This update covers 10 films with (110) faces, with the electron affinity and minimum direct gap of each calculated with LDA in VASP 6.6.1. For the geometry, we relied on structures relaxed earlier with PBEsol.

```
crystal        crystal structure                    film  electron affinity (eV)  minimum direct gap (eV)
In3As2P(110)                   –  13 Å, P at the surface                   4.658                    0.492
HfGeTe4(110)              Cmc2_1                   7.7 Å                   4.428                    0.604
YSc3InN5(110)               I4mm                   9.2 Å                   3.208                    0.637
ScN(110)               rock salt                   6.3 Å                   2.963                    0.995
CuCl(110)            zinc blende                   9.4 Å                   4.386                    1.132
GeSe2(110)                 I-42d                  10.2 Å                   4.890                    1.358
SrSe(110)              rock salt                  11.0 Å                   2.719                    1.516
GeSnO4(110)               I4_1md                   9.2 Å                   6.663                    1.685
Cs3I2Br(110)              P4/mmm                   6.3 Å                   1.759                    3.563
HfTiO4(110)               Pmc2_1                   3.6 Å                   4.036                    3.724
```

The minimum direct gap ranges from 0.492 eV for In3As2P(110) up to 3.724 eV for HfTiO4(110). The electron affinity and the minimum direct gap don't seem to be connected in any clear way here.